Density, elastic constant C12 and elastic constant C13 for a set of crystals of two elements

Values of density, elastic constant C12 and elastic constant C13 for 10 crystals of two elements are given below. They were calculated with VASP 6.6.1 at the PBEsol level.

| crystal | structure | density (g/cm³) | C12 (GPa) | C13 (GPa) |
|---|---|---|---|---|
| TiIr3 | I4/mmm | 18.3 | 238.2 | 231.26 |
| TaAs | WC type | 12.5 | 108.7 | 155.63 |
| Zn3Pt | P-6m2 | 11.4 | 95.0 | 100.17 |
| CuS | P4_2/mmc | 4.5 | 37.0 | 77.66 |
| Zr5Se4 | I4/m | 6.6 | 62.2 | 60.41 |
| PbO | P4_2/mmc | 9.4 | 17.4 | 57.58 |
| In2S3 | R-3c | 4.9 | 73.3 | 53.74 |
| WO3 | P6/mmm | 6.4 | 91.5 | 32.34 |
| SrSi2 | I4_1/amd | 3.6 | 41.6 | 30.11 |
| ZrS2 | I-42d | 3.0 | 1.1 | 9.95 |

Crystals with a higher elastic constant C13 mostly have a higher density as well. CuS and PbO go against this tendency. CuS has the higher elastic constant C13 of the two (77.66 GPa against 57.58 GPa). Yet its density is lower: 4.5 g/cm³ against 9.4 g/cm³. The 3 crystals that contain sulfur have a mean density of 4.1 g/cm³. The others have a mean of 9.7 g/cm³.